Calculations with HSE06+D3(BJ) in VASP 6.6.1 gave the band gaps of 11 crystals of three elements, which are collected in the table. Before these calculations, the structures were relaxed with r2SCAN, which is not the method used here. The mean atomic mass in the table is not a result of the calculations. It follows directly from the chemical formula.

| crystal | structure | mean atomic mass (u) | band gap (eV) |
|---|---|---|---|
| Ga3In2P5 | R3m | 59.37 | 1.7 |
| Ga3SbN2 | R3 | 59.82 | 0.0 |
| In3P2N | P3m1 | 70.07 | 0.0 |
| Ag3PO4 | Pnma | 52.32 | 1.8 |
| NaInF2 | R-3m | 43.95 | 0.0 |
| LiZnAs | half-Heusler | 49.08 | 1.6 |
| CsCdCl3 | cubic perovskite | 70.33 | 3.1 |
| SrPbO3 | cubic perovskite | 68.56 | 0.0 |
| InBP2 | P-4m2 | 46.89 | 0.9 |
| CdSnO3 | R32 | 55.82 | 2.1 |
| SrSiO3 | cubic perovskite | 32.74 | 4.6 |

The mean atomic mass does not follow the band gap in any evident way here.